Crystals of space group Pm-3m that contain carbon: elastic constant C44, bulk modulus and volume per atom

For 11 crystals of space group Pm-3m that contain carbon we give the elastic constant C44, bulk modulus and volume per atom. All values were computed with SevenNet-0 using SevenNet 0.13.0.

| crystal | C44 (GPa) | bulk modulus (GPa) | volume per atom (Å³) |
|---|---|---|---|
| Gd3TiC | 23.3 | 63 | 25.10 |
| Gd3ZnC | 23.8 | 76 | 24.00 |
| Hf3AlC | 29.7 | 130 | 18.07 |
| Zr3VC4 | 114.1 | 246 | 12.35 |
| Co3PbC | 31.6 | 154 | 11.89 |
| Hf3VC4 | 112.0 | 261 | 11.78 |
| HfTa3C4 | 98.0 | 318 | 11.50 |
| TaNb3C4 | 95.0 | 303 | 11.38 |
| TaMo3C4 | 32.7 | 307 | 10.70 |
| ZnCo3C | 70.8 | 206 | 10.46 |
| Ti4C3N | 138.9 | 272 | 10.01 |

The extremes of elastic constant C44 are Ti4C3N with 138.9 GPa and Gd3TiC with 23.3 GPa. On the whole, the elastic constant C44 is higher where the bulk modulus is higher. The tendency does not hold for TaMo3C4 and Zr3VC4. Although TaMo3C4 has the higher bulk modulus of the two (307 GPa, 246 GPa), its elastic constant C44 of 32.7 GPa is lower than the 114.1 GPa of Zr3VC4. Likewise, HfTa3C4 and Ti4C3N do not follow the pattern. HfTa3C4 has the higher bulk modulus, 318 GPa against 272 GPa. Its elastic constant C44, however, is lower than the one obtained for Ti4C3N: 98.0 GPa compared with 138.9 GPa.